### Ionisation energy and surface energy: results for films with (010) faces

We ran PBEsol calculations in VASP for 20 films with (010) faces. The table shows the resulting ionisation energy and surface energy.

| crystal | crystal structure | film | ionisation energy (eV) | surface energy (J/m²) |
|---|---|---|---|---|
| LiYO2(010) | P2_1/c | 9.1 Å | 4.597 | 1.40 |
| MgZn2O3(010) | Imm2 | 19.4 Å | 6.198 | 1.07 |
| CaAgSb(010) | Pnma | 6.8 Å | 4.204 | 0.84 |
| Ga5SbAs2P2(010) | Cm | 6.0 Å | 5.044 | 0.73 |
| V2O5(010) | Pmmn | 11.5 Å | 6.589 | 0.68 |
| AlGaIn2P4(010) | Cm | 8.0 Å | 5.521 | 0.65 |
| SrF2(010) | Pnma | 5.7 Å | 7.418 | 0.65 |
| GaAuO3(010) | Cc | 18.8 Å | 6.328 | 0.64 |
| Ba2TaBiO6(010) | C2/m | 6.0 Å | 5.319 | 0.57 |
| HfSnS4(010) | Pc | 12.6 Å | 6.123 | 0.53 |
| In2SbAs(010) | Cm | 6.7 Å | 4.751 | 0.51 |
| ZrHfS4(010) | P2_1/m | 3.8 Å | 6.410 | 0.45 |
| Zn4SeS3(010) | Cm | 7.7 Å | 6.078 | 0.42 |
| NaLiS2(010) | C2/m | 4.6 Å | 5.197 | 0.39 |
| PbCO3(010) | Pnma | 10.3 Å | 6.797 | 0.38 |
| MgPbS2(010) | Pmmn | 8.5 Å | 4.506 | 0.28 |
| MgZn2Cd2Te5(010) | Imm2 | 4.5 Å | 5.436 | 0.26 |
| Ge3TeSeS(010) | Cm | 4.0 Å | 4.831 | 0.26 |
| Na2LiN3O6(010) | Imm2 | 5.1 Å | 5.084 | 0.22 |
| Ge2BiSbTe5(010) | Cm | 6.1 Å | 4.475 | 0.17 |

In this set, the ionisation energy does not follow the surface energy in any clear way. Of the crystals, 3 contain tellurium. Their mean surface energy is 0.23 J/m², against 0.61 J/m² for the others. LiYO2(010) has the highest surface energy, at 1.40 J/m². Ge2BiSbTe5(010) has the lowest surface energy, at 0.17 J/m².